# A table of distance to the site's neighbours, maximum gap near the Fermi level and change in volume per atom for point defects in crystals that contain aluminium

All the values in the table below come from calculations, not measurements: PBEsol in GPAW was used to work out the distance to the site's neighbours, maximum gap near the Fermi level and change in volume per atom of 7 point defects in crystals that contain aluminium.

| crystal | crystal structure | defect | mean distance to neighbours (Å) | max. gap near the Fermi level (eV) | change in volume (%) |
|---|---|---|---|---|---|
| Al2InAsP2 | P3m1 | Mg-doped, cell of 24 atoms | 2.49 | 1.24 | -0.6 |
| Al4In2As3P3 | Cm | 16.7% Si | 2.52 | 0.95 | 0.7 |
| GaAlAs2 | I-4m2 | Te-doped, cell of 32 atoms | 2.69 | 0.71 | 1.8 |
| Al2B3P5 | Cm | Si-doped, cell of 30 atoms | 2.26 | 0.43 | 2.6 |
| AlCuTe2 | I-42d | Ge-doped, cell of 32 atoms | 2.74 | 0.43 | 0.7 |
| Al3Ga4As7 | R3m | Pb-doped, cell of 42 atoms | 2.73 | 0.41 | 2.1 |
| AlGaAg2Se4 | I-4 | Sn-doped, cell of 32 atoms | 2.68 | 0.22 | 2.5 |

Broadly speaking, where the maximum gap near the Fermi level is larger, the change in volume per atom is smaller. Compare Te-doped GaAlAs2 with Ge-doped AlCuTe2. Although Te-doped GaAlAs2 has the larger maximum gap near the Fermi level of the two (0.71 eV and 0.43 eV), its change in volume per atom of 1.8 % is larger than the 0.7 % of Ge-doped AlCuTe2.